This section treats 13 crystals of space group P2/m that contain nitrogen. The table gives their mean nearest-neighbour distance, formation energy, lattice parameter b and density, each computed with PBE in VASP.

```
crystal       mean nearest-neighbour distance (Å)  formation energy (eV/atom)   b (Å)  density (g/cm³)
Zr3Ti3V2C4N4                                2.164                      -1.173  3.1221             6.05
HfTa2N3                                     2.216                      -1.156  3.1480            14.58
TiMo2N3                                     2.121                      -0.642  2.9680             7.81
Zr4Hf4SiCN6                                 2.293                      -1.388  3.2879             9.67
Sc7InN8                                     2.250                      -1.619  3.2164             4.79
Sc7GaN8                                     2.231                      -1.653  3.1755             4.54
HfCr2AlN4                                   2.101                      -0.908  3.0406             7.89
Mg3Zn3N4                                    1.983                      -0.305  3.4378             4.35
YSc2N3                                      2.302                      -1.793  3.2964             4.83
Zr5TiV2C4N4                                 2.203                      -1.188  3.1825             6.53
Hf2TiN3                                     2.207                      -1.734  3.1529            11.17
Zr2HfN3                                     2.270                      -1.764  3.2305             9.31
WMo7N8                                      2.174                      -0.393  2.8572             9.94
```

As a rule, though not without exception, the crystals with the higher formation energy show the smaller mean nearest-neighbour distance. Zr4Hf4SiCN6 and Hf2TiN3 depart from the trend. With a formation energy of -1.388 eV/atom, Zr4Hf4SiCN6 exceeds Hf2TiN3 (-1.734 eV/atom), yet the mean nearest-neighbour distance of Zr4Hf4SiCN6, 2.293 Å, is larger than that of Hf2TiN3, 2.207 Å. For the mean nearest-neighbour distance, YSc2N3 marks the upper end of the table at 2.302 Å, and Mg3Zn3N4 marks the lower end at 1.983 Å.